Crystals that contain sulfur, with calculated isotopically pure lattice thermal conductivity at 300 K and mean nearest-neighbour distance

For 11 crystals that contain sulfur, the isotopically pure lattice thermal conductivity at 300 K and mean nearest-neighbour distance given here were computed at the PET-OMAD-S level using UPET.

```
crystal     structure  lattice thermal conductivity at 300 K, single isotopes (W/(m K))  mean nearest-neighbour distance (Å)
Be4TeS3         P-43m                                                                53                                2.164
ZnCu2SiS4         I-4                                                                 8                                2.204
Hf2SN2          P-3m1                                                                14                                2.237
Zn3HgS4         P-4m2                                                                 4                                2.351
ZnCd2S3          Imm2                                                                12                                2.390
MgZn3Se2S2       P3m1                                                                11                                2.390
MgCd2S3         I-4m2                                                                 9                                2.485
MgCd2SeS2        Imm2                                                                 7                                2.509
InTlS2           R-3m                                                                 1                                2.768
RbBiS2           R-3m                                                                 2                                2.949
CsNaS          P4/nmm                                                                 1                                3.060
```

Taken as a whole, the entries with a larger mean nearest-neighbour distance show a lower isotopically pure lattice thermal conductivity at 300 K in most cases. ZnCd2S3 and ZnCu2SiS4 run counter to this tendency. ZnCd2S3 has the larger mean nearest-neighbour distance of the two, 2.390 Å against 2.204 Å, but a higher isotopically pure lattice thermal conductivity at 300 K, 12 W/(m K) against 8 W/(m K).